### Crystals of space group Pmmn and their computed minimum direct gaps

Calculations with PBE in CP2K supply the minimum direct gaps of 15 crystals of space group Pmmn, and the table collects the results. Before these calculations, the crystal structures had been relaxed with a different method, namely PBEsol. While the other values are calculated, the mean atomic mass simply follows from the chemical formula of each crystal.

| crystal | mean atomic mass (u) | minimum direct gap (eV) |
|---|---|---|
| Al2GaN3 | 27.6 | 2.741 |
| GaAlN2 | 31.2 | 2.411 |
| YAlN2 | 36.0 | 0.984 |
| InAlN2 | 42.5 | 2.045 |
| Sr2CaWO6 | 49.5 | 2.989 |
| ZrHfS4 | 66.3 | 0.798 |
| NaTa3O8 | 57.8 | 3.227 |
| KTa3O8 | 59.2 | 3.296 |
| LiTa3O8 | 56.5 | 3.142 |
| Nb2O5 | 38.0 | 2.882 |
| ScAlN2 | 25.0 | 0.870 |
| ZrHfSe4 | 97.6 | 0.236 |
| Ta3CuO8 | 61.2 | 0.368 |
| V2O5 | 26.0 | 2.069 |
| GaInN2 | 53.1 | 0.462 |

No clear trend emerges when the mean atomic mass is set against the minimum direct gap for the crystals listed here.